Notes on band gap and effective electron mass in crystals that contain lithium

Table of band gap and effective electron mass, calculated with PBE in CP2K 2026.2, covering 13 crystals that contain lithium. Before these runs the structures were relaxed with a different method, LDA. The column of mean atomic mass was worked out from the formulae, not calculated.

```
crystal             mean atomic mass (u)  band gap (eV)  electron mass (mₑ)
Li2TaNbO6 (C2)                      38.4          3.796               1.450
Li4TeSeO6 (P1)                      27.5          3.178               1.100
Li2TeO3 (Cc)                        31.6          2.683               0.960
Li2TaNbO6 (R-3)                     38.4          2.968               0.636
Li3AlGa2O6 (C2/m)                   23.6          4.768               0.474
LiBiO3 (R-3c)                       52.8          0.772               0.470
NaLiTa2O6 (Cmmm)                    48.8          2.438               0.445
Li5Br2Cl3 (R-3m)                    30.1          5.441               0.441
Li2SnBiAsS6 (P3)                    55.4          0.409               0.401
Li2TaNbO6 (P4/mmm)                  38.4          1.633               0.399
Li2Zn3Te4 (P-43m)                   80.0          1.556               0.116
NaLiZn3Te4 (P-43m)                  81.8          1.158               0.102
LiAsSe2 (Cm)                        60.0          0.332               0.073
```

Where the band gap is larger, the mean atomic mass tends to be lower. Li2TaNbO6 (C2) goes against this: its band gap is larger than that of Li2TeO3 (3.796 eV against 2.683 eV), yet its mean atomic mass of 38.4 u is higher than the 31.6 u of Li2TeO3. Of all entries, Li5Br2Cl3 shows the largest band gap (5.441 eV) and LiAsSe2 the smallest (0.332 eV).